# Single layers: electron affinity, minimum direct gap and ionisation energy

Using GPAW with PBE0@PBE, the electron affinity, minimum direct gap and ionisation energy were calculated for 8 single layers, and the results are collected in the table below. For the relaxation of the crystal structures, LDA was used, a different method from the one behind these values.

```
crystal  electron affinity (eV)  minimum direct gap (eV)  ionisation energy (eV)
InTe                       3.08                    3.137                    5.62
InS                        3.05                    3.919                    6.52
As2Se3                     3.81                    1.923                    5.69
InSe                       3.01                    3.552                    6.13
MgSn2O3                    2.04                    3.896                    5.93
MgPb2O3                    1.36                    4.488                    5.79
Sb2Se3                     3.83                    1.873                    5.70
In2Se3                     3.48                    2.842                    6.22
```

Crystals with a larger minimum direct gap mostly have a smaller electron affinity, although this is a tendency and not a strict rule. An exception is InS: its minimum direct gap is larger than that of InSe (3.919 eV against 3.552 eV), yet its electron affinity is larger (3.05 eV against 3.01 eV). Of the crystals in the table, MgPb2O3 has the largest minimum direct gap, at 4.488 eV, and Sb2Se3 has the smallest minimum direct gap, at 1.873 eV.